Calculations with PET-OMat-S in UPET supplied the change in volume per atom and distance to the site's neighbours shown for the 8 point defects in crystals that contain germanium in this table.

```
crystal,crystal structure,defect,change in volume (%),mean distance to neighbours (Å)
Sc4Ge3,I-43d,"Si-doped, cell of 28 atoms",-0.3,2.8534
W2Mo2Si5Ge3,Amm2,25% Sn,4.4,2.8001
Ni4Si3Ge,R3,25% Fe,-2.1,2.5946
Si5GeN8,I-4,"Bi-doped, cell of 56 atoms",3.0,2.1759
Si3Ge3N8,R-3m,"Sb-doped, cell of 28 atoms",4.1,2.0787
ZnGeO3,R3c,"Ga-doped, cell of 40 atoms",0.8,2.0182
Si2GeN4,spinel,"C-doped, cell of 28 atoms",1.1,1.8980
Sr2TiGeO6,Fm-3m,"N-doped, cell of 40 atoms",0.6,1.8782
```

Plotted against each other, the distance to the site's neighbours and the change in volume per atom of these crystals scatter without a clear trend. Separating out the 3 crystals that contain nitrogen gives a mean change in volume per atom of 2.7 % for that group and 0.7 % for the remainder. The largest change in volume per atom in the set belongs to W2Mo2Si5Ge3 with 25% Sn (4.4 %), and the smallest belongs to Ni4Si3Ge with 25% Fe (-2.1 %).